We calculated the volume per atom, density and band gap of 8 crystals of space group Pnma that contain tin with PBEsol. The calculations were run in GPAW, and the results are collected in the table below. The mean atomic mass is not a result of the calculations. It follows directly from the chemical formula. As a rule, PBEsol gives band gaps that are smaller than the measured values.

| crystal | mean atomic mass (u) | volume per atom (Å³) | density (g/cm³) | band gap (eV) |
|---|---|---|---|---|
| HfSn | 149 | 21.8 | 11.314 | 0.00 |
| PdSn | 113 | 18.9 | 9.878 | 0.00 |
| Rh2Sn | 108 | 15.6 | 11.519 | 0.00 |
| SrInSn | 107 | 29.4 | 6.040 | 0.00 |
| CsSnBr3 | 98 | 35.8 | 4.564 | 2.23 |
| SrCaSn | 82 | 33.8 | 4.035 | 0.25 |
| HfSnS3 | 79 | 22.9 | 5.707 | 0.81 |
| SnCl2 | 63 | 25.3 | 4.153 | 2.93 |

The mean atomic mass and the band gap tend to run in opposite directions here. Where the mean atomic mass is higher, the band gap is mostly smaller. Compare CsSnBr3 with SrCaSn: the mean atomic mass of CsSnBr3 is higher (98 u against 82 u), while its band gap is larger (2.23 eV against 0.25 eV). This runs against the tendency.